For 8 films that contain oxygen we calculated the band gap and ionisation energy with HSE03, using the unnamed code, and the results are collected in the following table. All structures used here had first been relaxed with PBEsol.

```
crystal	crystal structure	film	band gap (eV)	ionisation energy (eV)
Y2Hf2O7(010)	C2/m	4.7 Å	4.2	5.9
ZnCdO2(11-20)	P3m1	8.4 Å	1.9	6.4
ScZnGaO4(11-20)	R3m	6.5 Å	4.1	7.0
Li2NbBiO6(11-20)	R-3	5.2 Å	2.4	7.7
SnO2(010)	Pbca	14.5 Å	2.8	9.2
KLaTi2O6(100)	I-42m	5.5 Å	4.5	5.9
TiO2(001)	P4_2/mnm	8.8 Å	3.8	7.2
MgCdO2(10-10)	R-3m	4.5 Å	0.2	4.8
```

The band gap spans from 0.2 eV for MgCdO2(10-10) to 4.5 eV for KLaTi2O6(100). Knowing the band gap of a crystal here tells us little about its ionisation energy.